**Calculated densities of states near the Fermi level for crystals that contain molybdenum**

I calculated the densities of states near the Fermi level for 8 crystals that contain molybdenum with optB88-vdW, using SIESTA 5.4.2, and put the results in the table below. Structural relaxation was done separately, with r2SCAN, before any of these values were calculated. The mean atomic mass is taken from the formula, not from any of the calculations.

| crystal | structure | DOS within 0.2 eV of the Fermi level (states/eV per atom) | mean atomic mass (u) |
|---|---|---|---|
| WMo | Cmme | 0.57 | 140 |
| NbPt2Mo5 | P-4m2 | 1.13 | 120 |
| TiPt2Mo5 | P-4m2 | 1.10 | 115 |
| AlWMo | I4mm | 0.79 | 102 |
| TaMoN | P4/nmm | 0.28 | 97 |
| WMoN2 | Pmma | 0.44 | 77 |
| VMoSi3Ge | Amm2 | 0.37 | 51 |
| TiMo3N4 | P2/m | 0.43 | 49 |

The density of states near the Fermi level ranges from 0.28 states/eV per atom for TaMoN up to 1.13 states/eV per atom for NbPt2Mo5. Broadly, the crystals with a higher density of states near the Fermi level are the ones with a higher mean atomic mass, though there are exceptions. TiPt2Mo5 doesn't fit that tendency. Its density of states near the Fermi level is higher than that of WMo (1.10 states/eV per atom against 0.57 states/eV per atom), yet its mean atomic mass is lower (115 u against 140 u). TiMo3N4 and TaMoN are another exception: TiMo3N4 has the higher density of states near the Fermi level (0.43 states/eV per atom against 0.28 states/eV per atom), but its mean atomic mass is lower (49 u against 97 u). The mean density of states near the Fermi level is 0.38 states/eV per atom among the 3 crystals that contain nitrogen and 0.79 states/eV per atom among the remaining ones.